The following table covers 9 films that contain aluminium. The band gap, electron affinity and ionisation energy given there were calculated in GPAW 26.7.0 with revPBE. For the structures themselves, I relied on an earlier relaxation with PBE.

<table>
<tr><th>crystal</th><th>crystal structure</th><th>film</th><th>band gap (eV)</th><th>electron affinity (eV)</th><th>ionisation energy (eV)</th></tr>
<tr><td>YAlO3(11-20)</td><td>–</td><td>11 Å, O at the surface</td><td>4.1</td><td>2.2</td><td>6.32</td></tr>
<tr><td>AlIn2As3(11-20)</td><td>P3m1</td><td>4.3 Å</td><td>1.7</td><td>3.5</td><td>5.22</td></tr>
<tr><td>GaAlSb2(11-20)</td><td>R3m</td><td>11.0 Å</td><td>0.7</td><td>3.8</td><td>4.45</td></tr>
<tr><td>AlInAsP(11-20)</td><td>R3m</td><td>8.2 Å</td><td>1.4</td><td>3.8</td><td>5.24</td></tr>
<tr><td>AlGa2N3(010)</td><td>Imm2</td><td>4.8 Å</td><td>1.3</td><td>3.9</td><td>5.23</td></tr>
<tr><td>AlGaInP3(11-20)</td><td>P3m1</td><td>8.0 Å</td><td>1.5</td><td>3.9</td><td>5.42</td></tr>
<tr><td>Y2Al2SeO5(11-20)</td><td>–</td><td>11 Å, Se at the surface</td><td>2.8</td><td>4.1</td><td>6.90</td></tr>
<tr><td>AlIn3P4(010)</td><td>Cm</td><td>6.2 Å</td><td>0.8</td><td>4.4</td><td>5.22</td></tr>
<tr><td>AlInSbP(11-20)</td><td>R3m</td><td>6.4 Å</td><td>0.2</td><td>4.7</td><td>4.88</td></tr>
</table>

- The band gap and the ionisation energy tend to rise together: crystals with a larger band gap mostly show a higher ionisation energy.
- For AlIn2As3(11-20) and AlInAsP(11-20) the tendency is reversed. The band gap is 1.7 eV for AlIn2As3(11-20) and 1.4 eV for AlInAsP(11-20), while the ionisation energy is 5.22 eV and 5.24 eV, so that the ionisation energy of AlIn2As3(11-20) is lower despite its larger band gap.
- Of the crystals in the table, Y2Al2SeO5(11-20) has the highest ionisation energy, at 6.90 eV, and GaAlSb2(11-20) has the lowest ionisation energy, at 4.45 eV.